## Distance to the site's neighbours and change in volume per atom in a set of point defects in crystals that contain iron

Here I have collected distance to the site's neighbours and change in volume per atom for 13 point defects in crystals that contain iron. All values were calculated with PET-OMat-S, using UPET.

```json
[
  {"crystal": "Fe3Sn", "crystal structure": "Fm-3m", "defect": "As-doped, cell of 32 atoms", "mean distance to neighbours (Å)": 2.44, "change in volume (%)": -1.7},
  {"crystal": "BiFeO3", "crystal structure": "R3c", "defect": "Ag-doped, cell of 30 atoms", "mean distance to neighbours (Å)": 2.35, "change in volume (%)": -1.4},
  {"crystal": "Fe2B", "crystal structure": "I4/mcm", "defect": "25% C", "mean distance to neighbours (Å)": 2.14, "change in volume (%)": -0.6},
  {"crystal": "FeNiB2", "crystal structure": "Amm2", "defect": "25% Co", "mean distance to neighbours (Å)": 2.14, "change in volume (%)": -0.2},
  {"crystal": "FeNi", "crystal structure": "P4/mmm", "defect": "12.5% Cr", "mean distance to neighbours (Å)": 2.51, "change in volume (%)": -0.1},
  {"crystal": "HfFe2", "crystal structure": "cubic Laves", "defect": "6.25% Mn", "mean distance to neighbours (Å)": 2.46, "change in volume (%)": 0.1},
  {"crystal": "Mn3Fe4", "crystal structure": "R-3m", "defect": "6.25% Co", "mean distance to neighbours (Å)": 2.44, "change in volume (%)": 0.1},
  {"crystal": "FeReAs", "crystal structure": "P-62m", "defect": "16.7% Ni", "mean distance to neighbours (Å)": 2.66, "change in volume (%)": 0.2},
  {"crystal": "Fe2TeO6", "crystal structure": "P4_2/mnm", "defect": "4.17% N", "mean distance to neighbours (Å)": 2.03, "change in volume (%)": 0.4},
  {"crystal": "AlFeCo2", "crystal structure": "P4/mmm", "defect": "12.5% Mo", "mean distance to neighbours (Å)": 2.49, "change in volume (%)": 1.4},
  {"crystal": "Al2Fe", "crystal structure": "I4/mmm", "defect": "11.1% Ag", "mean distance to neighbours (Å)": 2.60, "change in volume (%)": 3.4},
  {"crystal": "TiFe2", "crystal structure": "P6_3/mmc", "defect": "12.5% Mo", "mean distance to neighbours (Å)": 2.49, "change in volume (%)": 3.7},
  {"crystal": "Fe3CoB4", "crystal structure": "Pm", "defect": "12.5% P", "mean distance to neighbours (Å)": 2.01, "change in volume (%)": 4.6}
]
```

Across these crystals, the change in volume per atom does not follow the distance to the site's neighbours in any obvious way. With distances to the site's neighbours of 2.03 Å and 2.01 Å, Fe2TeO6 with 4.17% N and Fe3CoB4 with 12.5% P are close in distance to the site's neighbours, yet the change in volume per atom is 0.4 % for Fe2TeO6 with 4.17% N and 4.6 % for Fe3CoB4 with 12.5% P.